Computed effective hole mass, mean nearest-neighbour distance and static permittivity of crystals that contain lithium

This table holds calculated effective hole mass, mean nearest-neighbour distance and static permittivity for 8 crystals that contain lithium. The calculations used PBE and were run in VASP.

```
crystal         structure  hole mass (mₑ)  mean nearest-neighbour distance (Å)  static relative permittivity
Li8TiO6               R-3            1.23                                 1.94                            18
K2Li2HfTiN4         I-42m            1.03                                 2.18                            12
LiAl5S8             F-43m            0.85                                 2.33                            11
Na3Li4AgS4          P-43m            0.81                                 2.65                            10
Li8S3O              Pm-3m            0.79                                 2.26                            12
Li2Te        antifluorite            0.47                                 2.82                             9
Li3Sb               Fm-3m            0.29                                 2.84                            23
LiZnP        half-Heusler            0.22                                 2.49                            16
```

At the top of the effective hole mass range is Li8TiO6 with 1.23 mₑ, and at the bottom is LiZnP with 0.22 mₑ. Where the mean nearest-neighbour distance is larger, the effective hole mass is mostly smaller. Li2Te does not follow this: its mean nearest-neighbour distance is larger than that of LiZnP (2.82 Å against 2.49 Å), yet its effective hole mass is larger (0.47 mₑ against 0.22 mₑ).